Below you find the elastic constant C13 and Young's modulus for 11 crystals that contain aluminium. The numbers are calculated values. We used PBEsol in VASP. The column for mean atomic mass needs no calculation. The formula gives it directly.

| crystal | C13 (GPa) | Young's modulus (GPa) | mean atomic mass (u) |
|---|---|---|---|
| AlSbN2 (R-3m) | 121 | 175 | 44.2 |
| Al5RhMo2 (P4/mmm) | 114 | 177 | 53.7 |
| AlCuAgIr (P3m1) | 106 | 185 | 97.7 |
| AlCuO2 (R-3m) | 94 | 215 | 30.6 |
| Al5Co (R-3c) | 83 | 62 | 32.3 |
| GaAlSb2 (R-3m) | 61 | 49 | 85.1 |
| Al2Ga2Sb3As (P-4m2) | 41 | 80 | 79.2 |
| AlAgTe2 (P3m1) | 41 | 46 | 97.5 |
| AlGa2In2P5 (R3m) | 41 | 105 | 55.1 |
| Al7Sb2As4P (R3m) | 36 | 92 | 54.5 |
| CaAl2S4 (I-4) | 22 | 47 | 31.8 |

The highest elastic constant C13 belongs to AlSbN2 (121 GPa). The lowest elastic constant C13 belongs to CaAl2S4 (22 GPa). Crystals with a higher elastic constant C13 tend to have a higher Young's modulus as well. The tendency does not always hold. For AlSbN2 the elastic constant C13 is 121 GPa, for AlCuO2 it is 94 GPa. The Young's modulus of AlSbN2 is 175 GPa, which is lower than the 215 GPa of AlCuO2. Calculations like these do not tell us whether all of these crystals can be made. Some exist only on paper.